Density, minimum direct gap and volume per atom for a set of crystals that contain selenium

For 11 crystals that contain selenium, the density, minimum direct gap and volume per atom were calculated with r2SCAN+D3(BJ) in VASP 6.6.1, and the results are collected in the table. Mean atomic masses are given for reference. They follow from the chemical formulas and are not results of the calculations.

| crystal | density (g/cm³) | minimum direct gap (eV) | volume per atom (Å³) | mean atomic mass (u) |
|---|---|---|---|---|
| BeSe (NiAs type) | 5.0 | 3.020 | 14.537 | 43.99 |
| Al4Te2SeS (P3m1) | 3.6 | 1.751 | 27.068 | 59.27 |
| Mo4Se3S5 (Cm) | 5.7 | 1.467 | 18.861 | 65.08 |
| MgTiSe3 (P4mm) | 3.6 | 1.299 | 28.528 | 61.82 |
| Ga6Te2Se3S (Cm) | 4.9 | 1.208 | 26.352 | 78.54 |
| PtSnSe4 (P-3m1) | 7.3 | 1.206 | 23.728 | 104.95 |
| In4SeS3 (P-3m1) | 4.8 | 1.169 | 27.237 | 79.30 |
| ZrHf3Se3S5 (Pm) | 6.0 | 1.129 | 23.468 | 85.33 |
| CdSe (zinc blende) | 5.6 | 1.060 | 28.452 | 95.69 |
| SnSe2 (P6_3mc) | 5.8 | 1.030 | 26.200 | 92.22 |
| TiSn2Se3S3 (R3) | 4.8 | 0.772 | 23.697 | 68.71 |

The density does not settle the mean atomic mass, as Mo4Se3S5 and SnSe2 show. Their density is close (5.7 g/cm³ against 5.8 g/cm³), while their mean atomic mass is 65.08 u against 92.22 u. There is a tendency for a higher density to go with a higher mean atomic mass. One counterexample is Mo4Se3S5, whose density of 5.7 g/cm³ is higher than that of In4SeS3 (4.8 g/cm³), although its mean atomic mass, 65.08 u, is lower than the 79.30 u of In4SeS3. The lower density of In4SeS3 comes from the room its atoms occupy. Its volume per atom is 27.237 Å³, compared with 18.861 Å³ for Mo4Se3S5, and this more than offsets the heavier atoms, because density is mean atomic mass over volume per atom. Likewise, the mean atomic mass of BeSe is lower than that of TiSn2Se3S3 (43.99 u and 68.71 u), even though BeSe has a higher density (5.0 g/cm³ and 4.8 g/cm³). Despite heavier atoms, TiSn2Se3S3 has the lower density, since they take up more space (23.697 Å³ per atom against 14.537 Å³ for BeSe). With density defined as mean atomic mass over volume per atom, the volume difference settles the comparison. A mean density of 6.0 g/cm³ is found for the 3 crystals that contain tin, against 4.9 g/cm³ for all other entries.